**Calculated defect formation energy and maximum shift of a host atom for copper interstitials**

The numbers below are calculated, not measured: defect formation energy and maximum shift of a host atom for 8 copper interstitials, obtained with SevenNet-l3i5 in SevenNet.

| crystal | crystal structure | defect | defect formation energy (eV) | max. shift of a host atom (Å) |
|---|---|---|---|---|
| Al2In5P7 | R3m | Cu interstitial, cell of 43 atoms | 0.8 | 0.102 |
| In2AsP | P-4m2 | Cu interstitial, cell of 33 atoms | 1.0 | 0.078 |
| In7SbAs6 | I-4m2 | Cu interstitial, cell of 29 atoms | 1.0 | 0.200 |
| BSb | zinc blende | Cu interstitial, cell of 33 atoms | 1.0 | 0.086 |
| HfC | P6_3/mmc | Cu interstitial, cell of 33 atoms | 1.3 | 0.062 |
| SiGe5N8 | Pm | Cu interstitial, cell of 29 atoms | 2.1 | 0.403 |
| BP | wurtzite | Cu interstitial, cell of 37 atoms | 2.2 | 0.091 |
| Al5InN6 | Cm | Cu interstitial, cell of 37 atoms | 4.3 | 0.148 |

For these crystals, knowing the defect formation energy doesn't tell you much about the maximum shift of a host atom. Of all the entries, the Cu interstitial in HfC has the smallest maximum shift of a host atom (0.062 Å), while the Cu interstitial in SiGe5N8 has the largest (0.403 Å). All defects here are neutral. Their energies refer to atoms exchanged with the pure elements.